### Crystals with the rock-salt structure: density of states near the Fermi level and Drude plasma energy

The table lists the density of states near the Fermi level and Drude plasma energy of 8 crystals with the rock-salt structure, calculated with WC in FLEUR. The geometries come from an earlier relaxation with PBE. The mean atomic mass requires no calculation beyond the formula, so it is not a computed result.

| crystal | mean atomic mass (u) | DOS within 0.2 eV of the Fermi level (states/eV per atom) | Drude plasma energy (eV) |
|---|---|---|---|
| ScSb | 83 | 0.2 | 2.83 |
| ScS | 39 | 0.5 | 6.52 |
| YS | 60 | 0.5 | 6.74 |
| ScAs | 60 | 0.1 | 2.92 |
| ScSe | 62 | 0.6 | 5.85 |
| YSb | 105 | 0.1 | 2.51 |
| YP | 60 | 0.1 | 2.34 |
| LuS | 104 | 0.4 | 7.10 |

- The highest Drude plasma energy in the table belongs to LuS (7.10 eV), the lowest to YP (2.34 eV).
- There is a tendency for a higher Drude plasma energy to go with a higher density of states near the Fermi level.
- LuS and ScSe go against this tendency. The Drude plasma energy of LuS is higher (7.10 eV against 5.85 eV), while its density of states near the Fermi level is lower: 0.4 states/eV per atom against 0.6 states/eV per atom.